# Crystals that contain silicon: Fermi velocity, density of states near the Fermi level and volume per atom

The following values of Fermi velocity, density of states near the Fermi level and volume per atom were obtained by calculation for 7 crystals that contain silicon. All calculations used PBEsol as implemented in VASP 6.6.1.

```
crystal  structure  mean Fermi velocity (×10⁵ m/s)  DOS within 0.2 eV of the Fermi level (states/eV per atom)  volume per atom (Å³)
BeOs2Si    Heusler                             7.9                                                        0.5                  11.7
HfCo2Si     P4/mmm                             2.9                                                        0.7                  12.5
NbSi2B         R3m                             5.3                                                        0.4                  13.6
TiSi2       I4/mmm                             4.3                                                        0.8                  13.9
ZrMoSiC        R3m                             3.3                                                        0.4                  14.2
TiWSi2        Imm2                             5.2                                                        0.4                  14.4
NbWSi2        R-3m                             4.8                                                        0.7                  16.0
```

In this table the Fermi velocity and the volume per atom show no clear relation. The volume per atom ranges from 11.7 Å³ for BeOs2Si to 16.0 Å³ for NbWSi2.